## A table of crystals that contain antimony with their formation energy, volume per atom and density

The following table gives the calculated formation energy, volume per atom and density for each of 8 crystals that contain antimony. All values were obtained with PBE in VASP.

| crystal | structure | formation energy (eV/atom) | volume per atom (Å³) | density (g/cm³) |
|---|---|---|---|---|
| In4BiSb3 | P-4m2 | −0.081 | 37.5 | 5.726 |
| Ba2ZnSb2 | Ibam | −0.871 | 36.8 | 5.270 |
| BaCdSb2 | I4/mmm | −0.624 | 32.7 | 6.258 |
| GePbSb2TeSe4 | Cm | −0.244 | 30.5 | 5.850 |
| In4Sb3N | P-43m | 0.122 | 30.2 | 5.754 |
| Ba2Pd4Sb3P | P4mm | −0.694 | 25.0 | 7.282 |
| MnCoBiSb3 | Pm | −0.016 | 22.1 | 8.598 |
| V6BiSb | P-6m2 | 0.045 | 16.0 | 8.267 |

- A larger volume per atom is generally accompanied by a lower density in this table.
- Consider, as a counterexample, BaCdSb2 and In4Sb3N. The volume per atom is 32.7 Å³ for BaCdSb2 and 30.2 Å³ for In4Sb3N, whereas the density is 6.258 g/cm³ and 5.754 g/cm³, so the density of BaCdSb2 is higher despite its larger volume per atom.
- The higher density of BaCdSb2 compared with In4Sb3N, despite its larger volume per atom, is explained entirely by the masses of the atoms. For BaCdSb2 the mean atomic mass is 123.3 u, and for In4Sb3N it is 104.8 u.
- The mean density is 7.530 g/cm³ among the 3 crystals that contain bismuth and 6.083 g/cm³ among the rest.

The volumes from PBE are usually a little larger than the measured values, and the densities correspondingly a little too low.